**Table of band gaps for crystals that contain oxygen**

For 9 crystals that contain oxygen, the table gives the band gaps as calculated with PBEsol in GPAW. Relaxation of the crystal structures had been done with PBE before the present calculations. The mean atomic mass requires no calculation of the crystal. It follows from the formula alone.

```
crystal,structure,band gap (eV),mean atomic mass (u)
Si2CO6,C222,5.83,18.2
Zr3GeO8,I-42m,3.97,39.5
BaZr2GeO6,Pmm2,3.12,48.8
TiO2,P3_221,3.32,26.6
ZrTi3O8,Pm,2.83,30.2
BaSn2PbO6,P4/mmm,0.66,67.8
TiTaO4,Cmmm,0.00,48.8
LiOsO3,R-3c,0.00,49.0
KYHf2O6,P4/mmm,3.00,58.1
```

As a tendency, the mean atomic mass is lower in those crystals whose band gap is larger. The tendency does not hold for KYHf2O6 and TiTaO4. Although KYHf2O6 has a larger band gap (3.00 eV, compared with 0.00 eV), its mean atomic mass is higher: 58.1 u against 48.8 u.